Computed minimum optical phonon frequencies of crystals that contain caesium

Listed below are the minimum optical phonon frequencies of 10 crystals that contain caesium. The values were calculated with UPET 0.3.1 at the PET-OMAD-S level. Unlike the other quantities, the mean atomic mass is fixed by the chemical formula and requires no calculation.

```
crystal                    min. optical phonon at Γ (cm⁻¹)  mean atomic mass (u)
CsNaPb2I6 (P4/mmm)                                     -73                 133.2
Cs3I2Br (P4/mmm)                                        26                 122.1
CsGeI2Br (Pmmm)                                        -89                 107.8
CsIn4Se3 (P4/mmm)                                      -43                 103.6
CsLiPb2Br6 (P4/mmm)                                   -160                 103.4
CsPbF3 (cubic perovskite)                              -53                  79.4
Cs2Ge2Br3Cl3 (P-4m2)                                  -136                  75.7
CsRbW4S12 (F-43m)                                     -158                  74.4
CsCdF3 (cubic perovskite)                               74                  60.5
CsTi2PC (P4mm)                                          58                  54.3
```

For the crystals considered here, minimum optical phonon frequency and mean atomic mass vary largely independently of each other. The minimum optical phonon frequencies range from -160 cm⁻¹ for CsLiPb2Br6 to 74 cm⁻¹ for CsCdF3.

Negative entries in the table denote imaginary phonon frequencies, which indicate that the structure is not stable in this form.